The electron affinity and minimum direct gap given here for 10 films with (010) faces are results of PBEsol+D3(BJ) calculations carried out with SIESTA. Structures relaxed beforehand with PBEsol were used.

\begin{tabular}{lrrrr}
\hline
crystal & crystal structure & film & electron affinity (eV) & minimum direct gap (eV) \\
\hline
GaIn3N4(010) & Cm & 8.6 Å & 4.71 & 0.61 \\
Al2B2SbAs3(010) & Cm & 9.3 Å & 4.37 & 0.68 \\
Na3AlGeSe(010) & Ima2 & 20.6 Å & 1.64 & 0.72 \\
Ga4InSb4P(010) & Cm & 8.6 Å & 3.83 & 0.75 \\
Cd2SeS(010) & Pmc2\_1 & 14.6 Å & 4.46 & 1.22 \\
Mg3ZnO4(010) & C2/m & 6.0 Å & 2.94 & 1.59 \\
In2Ag3BiO6(010) & C2/m & 15.3 Å & 3.42 & 1.65 \\
ZnCd3Se4(010) & Cm & 6.3 Å & 3.74 & 2.07 \\
SiGeO4(010) & Cmmm & 15.3 Å & 5.48 & 2.24 \\
Si2N2O(010) & Cmc2\_1 & 8.3 Å & 3.55 & 3.07 \\
\hline
\end{tabular}

Sorting by the electron affinity does not bring the minimum direct gap into any recognisable order.